Calculated formation energy and mean nearest-neighbour distance for crystals of space group P2/m

The values below were calculated, not measured. They cover formation energy and mean nearest-neighbour distance for 11 crystals of space group P2/m and were obtained with PBEsol in VASP.

```
crystal        formation energy (eV/atom)  mean nearest-neighbour distance (Å)
PtSnO4                             −1.159                                2.010
Sc3AlN4                            −1.828                                2.158
Zr3Hf2Ti3N8                        −1.930                                2.170
Hf5TaN6                            −1.837                                2.226
TaAlP2Cl2                          −0.417                                2.335
NaLaZn4P4                          −0.597                                2.509
Au3Pd2Si3Bi2                       −0.075                                2.557
CrNiPdPt                            0.045                                2.625
SrHfZn2Cd2Sb4                      −0.208                                2.817
CsRbAu2Te2                         −0.635                                2.957
K12TeSeC2                           0.261                                3.049
```

Of the crystals listed, K12TeSeC2 had the largest mean nearest-neighbour distance, 3.049 Å, and PtSnO4 the smallest mean nearest-neighbour distance, 2.010 Å. In most pairs of crystals, the one with the larger mean nearest-neighbour distance also had the higher formation energy. Against this tendency, CsRbAu2Te2 had a larger mean nearest-neighbour distance than Au3Pd2Si3Bi2 (2.957 Å and 2.557 Å) but a lower formation energy (−0.635 eV/atom and −0.075 eV/atom).